Poisson's ratio and lattice parameter a for crystals of space group Imm2 that contain nitrogen: calculated values

For 14 crystals of space group Imm2 that contain nitrogen, we calculated Poisson's ratio and lattice parameter a with SevenNet-l3i5 as implemented in SevenNet, and the results are collected below.

```
crystal     Poisson's ratio  a (Å)
TaNbN2               0.2627  2.965
YScInN3              0.2730  3.338
Zr2NbCN2             0.2803  3.230
ZrHfTiN3             0.2835  3.164
ZrHf3TiN5            0.2952  3.193
ScAlGaN3             0.2999  3.016
AlGa2P2N             0.3036  3.581
ZrHfCrN3             0.3075  3.072
TaVN2                0.3114  2.910
Zr3HfNbN5            0.3152  3.236
Hf2Ti2VN5            0.3163  3.097
AlIn2P2N             0.3388  3.705
TiNbVN3              0.3543  3.019
ZrHfNb2VN5           0.3711  3.149
```

For the Poisson's ratio, the extremes are ZrHfNb2VN5 (0.3711) and TaNbN2 (0.2627). There is no obvious pattern linking the lattice parameter a to the Poisson's ratio in these results.